## Results for point defects in crystals that contain cobalt: maximum atomic spin moment and density of states near the Fermi level

The table below lists the maximum atomic spin moment and density of states near the Fermi level of 6 point defects in crystals that contain cobalt, all calculated with revPBE in SIESTA. The structures used here come from an earlier relaxation with PBE.

| crystal | crystal structure | defect | max. spin moment of an atom (μB) | DOS within 0.4 eV of the Fermi level (states/eV per atom) |
|---|---|---|---|---|
| Zr2VCoH6 | Amm2 | Mo-doped, cell of 30 atoms | 1.15 | 0.428 |
| ScCoSn | Fmmm | 12.5% Ni | 0.17 | 0.957 |
| MnCoNiSn | F-43m | Sn-on-Co antisite, cell of 32 atoms | 3.62 | 0.671 |
| Fe4Co | R-3m | 25% Mn | 2.57 | 0.747 |
| La2FeCoSi2 | P-4m2 | Si-on-Fe antisite, cell of 24 atoms | 0.12 | 0.671 |
| Al4CoRhRu2 | P4/mmm | 25% Mo | 1.02 | 0.556 |

There is no clear pattern linking the density of states near the Fermi level to the maximum atomic spin moment in this table. In terms of maximum atomic spin moment, the Si-on-Fe antisite in La2FeCoSi2 sits at the low end with 0.12 μB and the Sn-on-Co antisite in MnCoNiSn at the high end with 3.62 μB.